## Table of maximum shift of a host atom and defect formation energy for point defects in crystals that contain aluminium

Below are the maximum shift of a host atom and defect formation energy of 10 point defects in crystals that contain aluminium. None of these numbers are measured. They come from r2SCAN calculations done in the unnamed code.

```
crystal	crystal structure	defect	max. shift of a host atom (Å)	defect formation energy (eV)
MgAl3B8	Pmmm	B vacancy (site 3 of 3), cell of 47 atoms	0.2	3.0
MnAl2O4	spinel	Mn vacancy, cell of 55 atoms	0.1	5.3
Al2Ga4InP7	R3m	Ga-on-P antisite (site 4 of 7), cell of 42 atoms	0.1	3.0
GaAlN2	Cm	Al interstitial, cell of 37 atoms	1.2	7.7
Al4SbAs2P	P-42m	As-on-P antisite, cell of 64 atoms	0.1	0.1
ZrAl3	I4/mmm	Al-on-Zr antisite, cell of 40 atoms	0.1	1.0
Al3GaO6	R3	Ga-on-Al antisite (site 2 of 3), cell of 70 atoms	0.1	3.2
ScAl3N4	Pm-3m	Al vacancy, cell of 31 atoms	0.2	7.4
YAl2	cubic Laves	Al vacancy, cell of 47 atoms	0.0	1.4
Al4CdP4Se	R3m	P vacancy (site 3 of 4), cell of 39 atoms	0.3	4.6
```

Of all the entries, the Al interstitial in GaAlN2 comes out with the highest defect formation energy (7.7 eV) and the As-on-P antisite in Al4SbAs2P with the lowest (0.1 eV). On the whole, the defect formation energy rises along with the maximum shift of a host atom: where the maximum shift of a host atom is larger, the defect formation energy is usually higher too.

The trend does not hold everywhere. The B vacancy in MgAl3B8 has a larger maximum shift of a host atom than the Mn vacancy in MnAl2O4 (0.2 Å vs. 0.1 Å), and still its defect formation energy (3.0 eV) is lower than that of the Mn vacancy in MnAl2O4 (5.3 eV). Another exception shows up when the As-on-P antisite in Al4SbAs2P is compared with the Al vacancy in YAl2. The maximum shift of a host atom of the As-on-P antisite in Al4SbAs2P is larger, 0.1 Å against 0.0 Å, yet its defect formation energy is lower: 0.1 eV for the As-on-P antisite in Al4SbAs2P and 1.4 eV for the Al vacancy in YAl2.

The defect energies are for neutral defects, with atoms exchanged with the pure elements.